Here are the density and band gap I got for 6 crystals of space group R3m that contain oxygen. All values were calculated in the unnamed code with PBE+D3(BJ).

<table>
<tr><th>crystal</th><th>density (g/cm³)</th><th>band gap (eV)</th></tr>
<tr><td>LiHO</td><td>1.77</td><td>4.952</td></tr>
<tr><td>Ta2WMoO11</td><td>5.74</td><td>2.764</td></tr>
<tr><td>Mg2HgSnO4</td><td>6.07</td><td>0.000</td></tr>
<tr><td>CaMg2HgO4</td><td>6.27</td><td>1.311</td></tr>
<tr><td>Mg2HgGeO4</td><td>6.42</td><td>0.000</td></tr>
<tr><td>Mg2CuHgO4</td><td>7.40</td><td>0.000</td></tr>
</table>

The lowest density belonged to LiHO (1.77 g/cm³) and the highest density to Mg2CuHgO4 (7.40 g/cm³). There was a general tendency for a larger band gap to go with a lower density. CaMg2HgO4 and Mg2HgSnO4 did not fit this. The band gap of CaMg2HgO4 was larger (1.311 eV against 0.000 eV), but its density was higher, 6.27 g/cm³ against 6.07 g/cm³.